I calculated the density and volume per atom of 11 crystals that contain phosphorus with GFN1-xTB, using tblite, and put the results in the table below. The mean atomic mass in the table is taken from the formula and is not a calculation result.

| crystal | density (g/cm³) | volume per atom (Å³) | mean atomic mass (u) |
|---|---|---|---|
| B4P3N (Pm-3m) | 3.3 | 9.5 | 18.8 |
| B6SbP2N3 (P31m) | 4.0 | 10.0 | 24.2 |
| Al3BP4 (Cc) | 2.4 | 19.0 | 27.0 |
| Al5GaSbAs3P2 (Cm) | 3.8 | 22.3 | 51.1 |
| AlGa6InP8 (Pm) | 3.7 | 22.6 | 50.5 |
| Al4GaIn2P7 (Imm2) | 3.2 | 22.8 | 44.6 |
| AlGa2InP4 (R3m) | 3.7 | 22.9 | 50.6 |
| Al3In2As2P3 (Cm) | 4.0 | 23.2 | 55.3 |
| Ga2In3As3P2 (R3m) | 5.1 | 25.3 | 77.1 |
| In4AsP3 (Cm) | 4.8 | 26.9 | 78.4 |
| InP (P4_2/mnm) | 4.3 | 28.3 | 72.9 |

The volume per atom and the mean atomic mass follow each other fairly well: a larger volume per atom mostly means a higher mean atomic mass, with some exceptions. I'd point to Al4GaIn2P7 and Al5GaSbAs3P2 as one exception. The volume per atom is 22.8 Å³ for Al4GaIn2P7 and 22.3 Å³ for Al5GaSbAs3P2, while the mean atomic mass is 44.6 u for Al4GaIn2P7 and 51.1 u for Al5GaSbAs3P2, so the mean atomic mass of Al4GaIn2P7 is lower despite its larger volume per atom. I get a mean volume per atom of 12.8 Å³ for the 3 crystals that contain boron and 24.3 Å³ for all others.